## Calculated Young's modulus, formation energy and density of crystals that contain indium

Listed here are Young's modulus, formation energy and density for 13 crystals that contain indium. They were obtained from calculations with UPET at the PET-OMat-S level. The column of mean atomic mass is included for reference and is determined by composition alone.

```
crystal            Young's modulus (GPa)  mean atomic mass (u)  formation energy (eV/atom)  density (g/cm³)
GaIn7Sb2As6 (Pm)                   60.70                 97.91                     -0.1953              5.3
In2Co6CN (Fm-3m)                  220.35                 60.93                     -0.0408              8.9
Al3Ga2InAs5P (Cm)                  92.13                 61.73                     -0.3896              4.3
GaIn2N3 (I4/mmm)                  242.47                 56.90                      0.2222              7.8
In2Ag3Au3 (P-6m2)                  57.23                143.02                     -0.1151             12.6
AlIn2N3 (Cm)                      180.16                 49.77                     -0.4164              5.9
InNi2Sb (Pmma)                    100.83                 88.49                     -0.1868              8.4
Al3GaInBP6 (Cm)                   110.02                 38.51                     -0.3565              3.2
GaIn3Sb4 (Pm)                      49.56                112.65                     -0.1081              5.4
Zr2AlInN4 (Cmmm)                  196.29                 47.53                     -0.9255              6.7
In2CoNi2 (P3m1)                    71.18                 81.19                      0.0878              8.4
In3Co2Ni (P-3m1)                  108.29                 86.84                      0.0671              9.4
AlIn2Sb3 (Imm2)                    51.83                103.65                     -0.1176              5.0
```

In general, the mean atomic mass is lower where the Young's modulus is higher. The relation is a tendency, not a rule. The tendency does not hold for In2Co6CN compared with Al3GaInBP6. With a higher Young's modulus (220.35 GPa, against 110.02 GPa for Al3GaInBP6), In2Co6CN has a higher mean atomic mass, 60.93 u against 38.51 u.